# Crystals that contain palladium: elastic constant C44, volume per atom and elastic constant C11

The table below holds calculated values of elastic constant C44, volume per atom and elastic constant C11 for 13 crystals that contain palladium. All of them come from PBEsol runs in the unnamed plane-wave code.

| crystal | C44 (GPa) | volume per atom (Å³) | C11 (GPa) |
|---|---|---|---|
| TaPdSi (P-62m) | 131.61 | 14.79 | 355.1 |
| NbPdSi (P-62m) | 130.13 | 14.86 | 343.9 |
| ZrPdSi (P-62m) | 114.09 | 16.12 | 263.8 |
| TiPdSi (P-62m) | 112.84 | 14.50 | 294.9 |
| Ta3Pd2 (I4/mmm) | 109.53 | 16.39 | 264.4 |
| PdSi (NiAs type) | 83.77 | 15.37 | 180.5 |
| AgPd3 (I4/mmm) | 79.82 | 15.03 | 211.0 |
| PdPtSn2 (P-3m1) | 64.10 | 19.90 | 164.2 |
| AuPd2Sn (Heusler) | 62.72 | 16.46 | 165.5 |
| Pd5Pt3 (R-3m) | 55.73 | 14.69 | 347.8 |
| CuPdSn (I4/mmm) | 44.14 | 16.32 | 162.8 |
| Th2Pd (I4/mcm) | 28.96 | 25.48 | 143.0 |
| In2Pd (antifluorite) | 28.84 | 21.40 | 125.0 |

Of all entries, Th2Pd reaches the largest volume per atom (25.48 Å³), while TiPdSi stays at the smallest (14.50 Å³). Crystals with a higher elastic constant C11 mostly have a smaller volume per atom. Compare Ta3Pd2 with PdSi: Ta3Pd2 has the higher elastic constant C11 (264.4 GPa versus 180.5 GPa) but the larger volume per atom (16.39 Å³ versus 15.37 Å³). Averaged over the 5 crystals that contain silicon, the volume per atom is 15.13 Å³. The remaining crystals average 18.21 Å³.